The following 7 films with (110) faces were calculated with LDA in GPAW 26.7.0. The table gives their electron affinity and band gap. The crystal structures were relaxed with PBE before these calculations.

| crystal | crystal structure | film | electron affinity (eV) | band gap (eV) |
|---|---|---|---|---|
| Ga2SbP(110) | – | 9 Å, P at the surface | 4.83 | 0.3 |
| CdS(110) | zinc blende | 8.4 Å | 4.76 | 1.5 |
| GaSb(110) | – | 9 Å, Sb at the surface | 4.32 | 0.4 |
| InAs(110) | zinc blende | 4.4 Å | 3.94 | 1.4 |
| PbS(110) | rock salt | 12.7 Å | 3.84 | 1.0 |
| AlN(110) | zinc blende | 10.9 Å | 3.33 | 2.5 |
| Na2Te(110) | antifluorite | 12.9 Å | 3.02 | 1.8 |

The band gap mostly decreases as the electron affinity increases, with some exceptions. Compare CdS(110) and PbS(110): the electron affinity is 4.76 eV for CdS(110) and 3.84 eV for PbS(110), so CdS(110) has the larger electron affinity. Its band gap is nevertheless larger, at 1.5 eV against 1.0 eV. For Ga2SbP(110) and CdS(110), the electron affinity hardly differs (4.83 eV against 4.76 eV), whereas the band gap differs markedly (0.3 eV against 1.5 eV).